The table brings together 15 crystals that contain mercury and their effective electron mass, effective hole mass and band gap, every figure the result of a calculation with SCAN, run in VASP 6.6.1. Each structure had first been relaxed with r2SCAN, a separate method from that used for the calculations themselves.

```
crystal             electron mass (mₑ)  hole mass (mₑ)  band gap (eV)
Cd4HgTe4Se (P1)                  0.046             0.1           0.50
Cd5HgTe6 (Cm)                    0.048             0.1           0.56
ZnHgSeS (P3m1)                   0.061             0.2           0.50
Zn5HgTe6 (Cm)                    0.074             0.2           1.01
MgZnHgTe3 (Imm2)                 0.081             0.2           0.84
MgZn2HgTe4 (P-4m2)               0.086             0.2           0.94
ZnHgS2 (Cm)                      0.103             0.3           0.76
Zn2HgS3 (P3m1)                   0.138             0.4           0.64
Zn5HgSe2S4 (Cm)                  0.147             0.4           1.26
In2HgS4 (I-4)                    0.181             0.4           1.46
Mg5HgTe6 (Cm)                    0.196             0.4           1.88
Ga2HgS4 (I-4)                    0.207             0.5           1.95
Al2HgS4 (I-4)                    0.276             1.6           2.40
Be5HgTe6 (Cm)                    0.322             0.3           1.68
HgSiH2O4 (Pmc2_1)                0.323             1.6           1.06
```

Moving one element down its group, the band gap falls at every step: Al2HgS4 2.40 eV, Ga2HgS4 1.95 eV, In2HgS4 1.46 eV. A larger band gap tends to go with a larger effective electron mass in this table. One pair that breaks the pattern is Zn5HgTe6 and Zn2HgS3. Although Zn5HgTe6 has a larger band gap (1.01 eV, compared with 0.64 eV for Zn2HgS3), its effective electron mass is smaller (0.074 mₑ, compared with 0.138 mₑ). A mean band gap of 0.85 eV for the 7 crystals that contain zinc compares with 1.44 eV for all the others.